With TPSS in VASP 6.6.1, the density and band gap were calculated for 10 crystals that contain strontium. The table collects the results.

| crystal | structure | density (g/cm³) | band gap (eV) |
|---|---|---|---|
| Sr2TiRuO6 | P4/mmm | 5.737 | 0.00 |
| Sr2TiIrO6 | P4/mmm | 6.897 | 0.00 |
| Sr2PdSe3 | Immm | 5.243 | 0.00 |
| Sr2PdS3 | Immm | 4.337 | 0.00 |
| Sr2NbSbO6 | Pmm2 | 4.912 | 0.57 |
| Sr2NbBiO6 | Pmm2 | 5.513 | 1.50 |
| BaSrZr2O6 | Fm-3m | 5.686 | 3.36 |
| SrCa3O4 | Pm-3m | 3.788 | 3.49 |
| Sr2HfSnO6 | I4/m | 6.924 | 4.15 |
| BaSrF4 | P4/mmm | 4.495 | 6.95 |

No clear connection between band gap and density can be seen in these data.